The table below lists the mean nearest-neighbour distance, surface energy and work function of 8 films with (100) faces, all calculated with PBE in CP2K.

```
crystal        crystal structure    film  mean nearest-neighbour distance (Å)  surface energy (J/m²)  work function (eV)
CoPdSi2(100)                P2_1   9.2 Å                               2.3784                  0.839                4.61
AlNiPtAs(100)             Pmn2_1   3.7 Å                               2.4379                  1.025                4.29
CoSbS(100)                Pmn2_1   9.1 Å                               2.2770                  1.027                4.68
NiRuGe2(100)                P2_1   9.4 Å                               2.4402                  1.396                4.49
ScTaAl2(100)              Pmn2_1   5.7 Å                               2.7309                  1.532                3.39
TiSi(100)                   Cmmm   5.4 Å                               2.6429                  1.667                4.00
Al4RuOs(100)                C2/m  12.5 Å                               2.6045                  1.844                3.18
RuAs2(100)                  Pnnm  13.6 Å                               2.4405                  1.938                4.81
```

The highest surface energy in the table belongs to RuAs2(100) (1.938 J/m²), the lowest to CoPdSi2(100) (0.839 J/m²). As a rule, though not always, a crystal with a larger mean nearest-neighbour distance also has a higher surface energy. ScTaAl2(100) and RuAs2(100) go against this trend. ScTaAl2(100) has the larger mean nearest-neighbour distance of the two (2.7309 Å against 2.4405 Å), yet its surface energy, 1.532 J/m², is lower than that of RuAs2(100), 1.938 J/m².